**Calculated density of states near the Fermi level and volume per atom of crystals that contain nitrogen**

The table lists the density of states near the Fermi level and volume per atom of 8 crystals that contain nitrogen, calculated with r2SCAN in the unnamed code.

```
crystal,DOS within 0.2 eV of the Fermi level (states/eV per atom),volume per atom (Å³)
Ta2NbN3 (Amm2),0.034,10.80
ZrHf2N (Cmmm),0.417,17.65
TiVCN (R3m),0.413,9.25
InFeAsN (P3m1),0.483,16.01
Ti3AlN4 (P3m1),0.571,11.69
Zr3HfN4 (Imm2),0.249,11.95
Ti4BN3 (Pm-3m),0.344,9.86
Hf2CN (P-6m2),0.223,12.09
```

In this table, volume per atom and density of states near the Fermi level show no clear relation.